Calculations with SevenNet-l3i5 in SevenNet give the lattice parameter a, longitudinal speed of sound and shear modulus of the 16 crystals of space group Pm-3 shown in the table.

```
crystal,a (Å),longitudinal speed of sound (km/s),shear modulus (GPa)
Nb6InSn,5.34,5.0,42
Ta6HgSn,5.32,3.9,35
Ti6InSn,5.24,5.0,26
Ta6AlSi,5.16,4.4,69
Ta6FeNi,5.12,4.5,66
AlInMo6,5.05,6.1,70
V6NiSn,4.82,5.3,35
V6AlAs,4.79,6.0,46
V6FeAu,4.77,5.3,51
V6FePd,4.73,6.0,55
V6NiGe,4.72,5.9,43
V6AlP,4.70,6.5,49
V6NiSi,4.68,6.4,56
Mn6AlIn,4.64,5.1,56
Mn6AlSi,4.49,6.8,104
Mn6FeNi,4.49,6.3,85
```

The highest longitudinal speed of sound in the table belongs to Mn6AlSi, with 6.8 km/s. The lowest belongs to Ta6HgSn, with 3.9 km/s. In general, the larger the lattice parameter a, the lower the longitudinal speed of sound, although the trend is not strict. Compare AlInMo6 and Mn6AlIn: the lattice parameter a is 5.05 Å for AlInMo6 and 4.64 Å for Mn6AlIn, so AlInMo6 has the larger lattice parameter a. Its longitudinal speed of sound, however, is higher: 6.1 km/s against 5.1 km/s. The series V6NiSi 6.4 km/s, V6NiGe 5.9 km/s, V6NiSn 5.3 km/s varies only one element down a group of the periodic table. The longitudinal speed of sound falls at every step. Split the table into the 3 crystals that contain tantalum and the rest. The mean longitudinal speed of sound is 4.3 km/s for the first group and 5.8 km/s for the second.